The following data cover 11 point defects in crystals that contain niobium. For each crystal they give the change in volume per atom, distance to the site's neighbours and substitution energy, calculated with PBE+D3(BJ) in VASP.

| crystal | crystal structure | defect | change in volume (%) | mean distance to neighbours (Å) | substitution energy (eV) |
|---|---|---|---|---|---|
| NbReTeS3 | P3m1 | P-doped, cell of 24 atoms | -0.9 | 2.4110 | -1.01 |
| TaNbW2S8 | Pmm2 | Mo-doped, cell of 24 atoms | -0.1 | 2.4160 | -0.16 |
| NbW3S8 | Pmm2 | Br-doped, cell of 24 atoms | 1.3 | 2.6031 | 0.00 |
| NbMoSe3S | P3m1 | I-doped, cell of 24 atoms | 0.6 | 2.7255 | 0.46 |
| TiNbSn2S8 | P3m1 | In-doped, cell of 36 atoms | -0.5 | 2.5798 | 0.65 |
| Nb2W2Te3Se5 | P3m1 | Sb-doped, cell of 36 atoms | -0.5 | 2.7739 | 1.21 |
| NbMoSe2S2 | P3m1 | As-doped, cell of 24 atoms | -0.6 | 2.5669 | 1.40 |
| NbWTeS3 | P3m1 | Sb-doped, cell of 24 atoms | 2.9 | 2.4814 | 3.27 |
| NbWSe2S2 | P3m1 | Sb-doped, cell of 24 atoms | 2.8 | 2.6775 | 4.24 |
| NbW2MoS8 | P3m1 | In-doped, cell of 36 atoms | 2.2 | 2.6083 | 4.63 |
| NbMo3S8 | Pmm2 | In-doped, cell of 24 atoms | 3.9 | 2.5636 | 5.20 |

The change in volume per atom ranges from -0.9 % for P-doped NbReTeS3 to 3.9 % for In-doped NbMo3S8. In most cases, a higher substitution energy goes with a larger change in volume per atom.

As-doped NbMoSe2S2 runs against this tendency when compared with Br-doped NbW3S8. Its substitution energy is higher, with 1.40 eV as opposed to 0.00 eV. Its change in volume per atom, however, is smaller, with -0.6 % as opposed to 1.3 %. A further exception is Sb-doped Nb2W2Te3Se5, which has a higher substitution energy than I-doped NbMoSe3S (1.21 eV against 0.46 eV). Its change in volume per atom, however, is smaller, at -0.5 % against 0.6 %.

All defects considered here carry no charge. Atoms are exchanged with the pure elements in computing their energies.